The table lists volume per atom, formation energy and minimum direct gap for 14 crystals of four elements, all calculated with PBE in SIESTA.

\begin{tabular}{lrrrr}
\hline
crystal & structure & volume per atom (Å³) & formation energy (eV/atom) & minimum direct gap (eV) \\
\hline
NaAlSi2O6 & C2/c & 10.41 & -2.6988 & 5.191 \\
LaScAl2O6 & R3 & 10.74 & -3.2441 & 4.444 \\
BaSrZr2O6 & Cmmm & 14.80 & -3.4048 & 3.339 \\
NaVZnO4 & Cmcm & 12.36 & -2.2012 & 3.298 \\
Na2HfZnO4 & C2/m & 11.98 & -2.3531 & 3.253 \\
Ba2ScNbO6 & Fm-3m & 14.29 & -3.2309 & 2.608 \\
TaVAl2O8 & Cm & 11.61 & -2.7854 & 2.208 \\
Ba2SrTi3O9 & P-3m1 & 12.75 & -3.3314 & 1.950 \\
Al2GaInN4 & Pm & 12.26 & -0.8836 & 1.674 \\
Sr2ScBiO6 & Imm2 & 14.73 & -2.4180 & 1.410 \\
ZrHfGe2O6 & P4/mmm & 13.98 & -2.1446 & 1.355 \\
Zn4Te2SeS & R3m & 25.28 & -0.5146 & 0.512 \\
Cs4ZrSnI12 & R-3m & 46.83 & -1.4430 & 0.413 \\
AlGa4InAs6 & Cm & 24.98 & -0.3459 & 0.167 \\
\hline
\end{tabular}

As a rule, a larger minimum direct gap goes with a lower formation energy in this table. NaAlSi2O6 runs against this: its minimum direct gap is larger than that of Ba2SrTi3O9 (5.191 eV against 1.950 eV), yet its formation energy, −2.6988 eV/atom, is higher than the −3.3314 eV/atom of Ba2SrTi3O9. For the 10 crystals that contain oxygen, the mean formation energy comes to −2.7812 eV/atom. The other crystals give a mean of −0.7968 eV/atom.